Calculations with PBEsol in VASP were performed for 7 films with (100) faces that contain bismuth, and the resulting surface energy, work function, density of states near the Fermi level and mean nearest-neighbour distance are collected in the table below.

```
crystal        crystal structure   film  surface energy (J/m²)  work function (eV)  DOS within 0.2 eV of the Fermi level (states/eV per atom)  mean nearest-neighbour distance (Å)
CuBiTeO(100)              P4/nmm  4.0 Å                   0.39                3.78                                                      0.128                               2.2627
Au3Bi(100)                  Pmmn  9.1 Å                   0.87                4.72                                                      0.373                               2.8076
LiLaBi2(100)              P4/nmm  9.1 Å                   0.97                3.76                                                      0.446                               2.9247
SnBi(100)                  I-4m2  9.3 Å                   0.40                4.20                                                      0.487                               3.0441
MnGaFeBi(100)             Pmn2_1  6.2 Å                   1.15                4.29                                                      0.733                               2.5317
Ba2Bi(100)                I4/mmm  7.8 Å                   0.47                2.64                                                      0.855                               3.5342
NaYBi(100)                I4/mmm  7.2 Å                   0.67                3.35                                                      0.896                               3.1379
```

As a rule, the crystals with the larger work function are those with the smaller mean nearest-neighbour distance. An exception is found in Au3Bi(100) and CuBiTeO(100): Au3Bi(100) has the larger work function of the two (4.72 eV against 3.78 eV), yet its mean nearest-neighbour distance is larger than that of CuBiTeO(100) (2.8076 Å against 2.2627 Å).

For CuBiTeO(100) and LiLaBi2(100), the work function is almost equal (3.78 eV and 3.76 eV), while the mean nearest-neighbour distance is clearly not (2.2627 Å and 2.9247 Å). The smallest work function is obtained for Ba2Bi(100), with 2.64 eV, and the largest for Au3Bi(100), with 4.72 eV.